For 9 crystals of space group P-6m2, the following table gives the density, density of states near the Fermi level and volume per atom as calculated with PBE in CP2K. The mean atomic mass is included for reference and follows from the formula alone.

```
crystal,density (g/cm³),DOS within 0.2 eV of the Fermi level (states/eV per atom),mean atomic mass (u),volume per atom (Å³)
Zr2SiO3,5.2,0.58,43.1,13.74
Au2SnBi,11.8,0.46,180.4,25.48
Ni4SiGe,8.0,0.61,55.9,11.60
W4MoN5,14.6,0.54,90.1,10.28
Al4AsPS3,2.9,0.17,34.4,19.73
Ta2NbWC4,12.6,0.65,85.8,11.28
Li2HfMoO4,7.3,0.68,44.0,10.00
W2MoN3,13.6,0.54,84.3,10.26
Pd4SiGe,9.7,0.51,87.7,15.03
```

Of all the crystals in the table, Li2HfMoO4 has the highest density of states near the Fermi level at 0.68 states/eV per atom, while Al4AsPS3 has the lowest density of states near the Fermi level at 0.17 states/eV per atom. As a rule of thumb, the volume per atom tends to be smaller where the density of states near the Fermi level is higher. There are exceptions. Ni4SiGe goes against this: its density of states near the Fermi level is higher than that of W2MoN3 (0.61 states/eV per atom against 0.54 states/eV per atom), yet its volume per atom is larger (11.60 Å³ against 10.26 Å³).